Table of elastic constant C12, Debye temperature and minimum optical phonon frequency for crystals of space group P4/mmm that contain palladium

The following table gives elastic constant C12, Debye temperature and minimum optical phonon frequency for 8 crystals of space group P4/mmm that contain palladium. The values were obtained with MACE-MPA-0, as implemented in MACE.

| crystal | C12 (GPa) | elastic Debye temperature (K) | min. optical phonon at Γ (cm⁻¹) |
|---|---|---|---|
| FeCoNi5Pd | 163.5 | 484 | 134 |
| FeNiPd2 | 137.8 | 391 | 124 |
| MnCoPd6 | 126.8 | 328 | 91 |
| MnNi6Pd5 | 85.5 | 368 | 50 |
| Fe9CoPd2 | 77.5 | 411 | 114 |
| Fe9NiPd2 | 74.6 | 380 | 108 |
| Fe2PdRh | 58.3 | 364 | 96 |
| Y3Zn2Pd | 48.8 | 267 | 61 |

The minimum optical phonon frequency ranges from 50 cm⁻¹ for MnNi6Pd5 to 134 cm⁻¹ for FeCoNi5Pd. In general, the Debye temperature is higher where the minimum optical phonon frequency is higher. The tendency fails for MnCoPd6 and MnNi6Pd5. Although MnCoPd6 has the higher minimum optical phonon frequency, 91 cm⁻¹ against 50 cm⁻¹, its Debye temperature of 328 K is lower than the 368 K of MnNi6Pd5.